Volume per atom, density and band gap computed for crystals of space group P2_1/m

For this table I ran CP2K 2026.2 with optB88-vdW on 8 crystals of space group P2_1/m and took their volume per atom, density and band gap from the output. Unlike the other columns, the mean atomic mass needs no calculation. The formula determines it.

```
crystal	volume per atom (Å³)	mean atomic mass (u)	density (g/cm³)	band gap (eV)
Si2GeN4	11.254	26.4	3.9	3.51
ZrSi2N4	12.605	29.1	3.8	1.86
Si2SnN4	12.556	33.0	4.4	2.21
Si2PbN4	13.323	45.6	5.7	0.90
Ge2Te	29.415	91.0	5.1	0.00
PdPtSiGe	16.441	100.6	10.2	0.00
GeSnTe	33.485	106.3	5.3	0.00
Mo2Te3Se	26.176	108.9	6.9	0.00
```

In Si2GeN4 3.51 eV, Si2SnN4 2.21 eV, Si2PbN4 0.90 eV, each step down the group gives a smaller value of band gap. As far as I can see, band gap tends to drop as volume per atom rises in this set. Split by whether they contain nitrogen, the crystals give mean band gaps of 2.12 eV (those 4) and 0.00 eV (the rest).